The table below lists the gap between filled and empty levels and defect formation energy of 11 point defects in crystals that contain sulfur, all calculated with PBEsol in Quantum ESPRESSO.

```
crystal    crystal structure                                                      defect  gap between filled and empty levels (eV)  defect formation energy (eV)
GeSb2Te3S                  –                   Sb-on-S antisite, sheet, cell of 28 atoms                                     0.000                         1.159
ZnCu2GeS4              I-42m                                 S vacancy, cell of 31 atoms                                     0.485                         2.159
Pb2SeS                  R-3m                            S interstitial, cell of 29 atoms                                     0.288                         1.361
HgS                 wurtzite                           Ar interstitial, cell of 37 atoms                                     0.000                         2.135
Al2S3                   R-3c                            S interstitial, cell of 31 atoms                                     1.530                         2.680
ZnS                      R3m                   S vacancy (site 3 of 5), cell of 29 atoms                                     2.104                         3.684
SnPbTeS                  R3m                                Pb vacancy, cell of 27 atoms                                     0.000                         1.050
ZnCd2Te2S               P3m1  Te-on-Cd antisite (next to 3 S and 1 Te), cell of 24 atoms                                     0.349                         2.706
Zr2SiGeS2              P-4m2                           Ge interstitial, cell of 25 atoms                                     0.000                         6.186
ScInCS                  P3m1                                In vacancy, cell of 35 atoms                                     0.000                         3.961
Zn3TeSeS                P3m1                         Te-on-Se antisite, cell of 24 atoms                                     0.432                         0.686
```

Knowing the gap between filled and empty levels of a crystal in this set says little about its defect formation energy.

We treat the defects as neutral and take their energies with respect to exchanging atoms with the pure elements.